Maximum gap near the Fermi level and maximum atomic spin moment across a set of point defects in crystals that contain hafnium

For this exercise we calculated the maximum gap near the Fermi level and maximum atomic spin moment of 16 point defects in crystals that contain hafnium with r2SCAN, using the unnamed plane-wave code, and collected the results in the table. The crystal structures had been relaxed with PBE before these calculations.

| crystal | crystal structure | defect | max. gap near the Fermi level (eV) | max. spin moment of an atom (μB) |
|---|---|---|---|---|
| MgHfSi2O7 | C2 | Al-doped, cell of 33 atoms | 4.718 | 0.35 |
| ZrHfSi2O8 | Pm | Si vacancy (site 2 of 2), cell of 23 atoms | 3.148 | 1.21 |
| Hf3TiO8 | I-42m | Hf vacancy (8-fold site), cell of 23 atoms | 3.141 | 0.40 |
| Ba3HfTi2O9 | Pmm2 | Hf-on-Ba antisite (site 2 of 2), cell of 30 atoms | 2.899 | 0.31 |
| Zr4HfO10 | I4/m | Nb-doped, cell of 60 atoms | 2.495 | 0.57 |
| HfO2 | P2_1/c | W-doped, cell of 24 atoms | 2.413 | 0.89 |
| HfTiO4 | C2/m | Hf vacancy, cell of 35 atoms | 2.379 | 0.41 |
| ZrHf3O8 | P1 | N-doped, cell of 24 atoms | 2.370 | 0.64 |
| ZrHfGe2O8 | I-4 | Bi-doped, cell of 24 atoms | 2.365 | 0.16 |
| ZrHfTi2O8 | I-4 | Ti vacancy (site 2 of 2), cell of 23 atoms | 2.229 | 0.71 |
| HfSiO4 | I4_1/amd | P-doped, cell of 36 atoms | 2.176 | 0.29 |
| HfZn2SnO6 | R3 | Ag-doped, cell of 40 atoms | 2.172 | 0.39 |
| Zr2HfTiO8 | Pm | Cu-doped, cell of 48 atoms | 1.996 | 0.73 |
| Hf2SiSnO8 | I-4m2 | Si vacancy, cell of 47 atoms | 1.827 | 0.73 |
| HfGeO4 | Cmmm | Hf vacancy, cell of 47 atoms | 1.780 | 0.61 |
| HfSi5N8 | Pm | Bi-doped, cell of 42 atoms | 1.460 | 0.20 |

The maximum gap near the Fermi level is largest for Al-doped MgHfSi2O7, at 4.718 eV, and smallest for Bi-doped HfSi5N8, at 1.460 eV. We looked for a link between the maximum atomic spin moment and the maximum gap near the Fermi level in this table and found none that is clear.